Each row gives effective electron mass and band gap for one of 8 crystals that contain tungsten. The numbers were calculated with PBEsol, using SIESTA. All calculations start from structures relaxed with PBE.

```
crystal     structure  electron mass (mₑ)  band gap (eV)
MgZnW2O8           P2               1.633          2.950
ZnCdW2O8           P2               1.639          2.860
Al5InWO12          P1               2.819          2.795
ZnWO4            P2/c               1.273          2.752
Al3In3WO12         R3               0.334          2.469
AlIn5WO12          P1               0.256          1.895
Na3WN3             Cc               0.813          1.691
CrWO6            Cmm2               0.902          0.861
```

- The largest effective electron mass in the table belongs to Al5InWO12, at 2.819 mₑ. The smallest belongs to AlIn5WO12, at 0.256 mₑ.
- On the whole, the band gap is larger in crystals whose effective electron mass is larger.
- An example against the trend: Al5InWO12 has an effective electron mass of 2.819 mₑ, MgZnW2O8 one of 1.633 mₑ. The band gap of Al5InWO12 is 2.795 eV, which is smaller than 2.950 eV for MgZnW2O8.

PBEsol tends to give band gaps that are too small compared with measurements.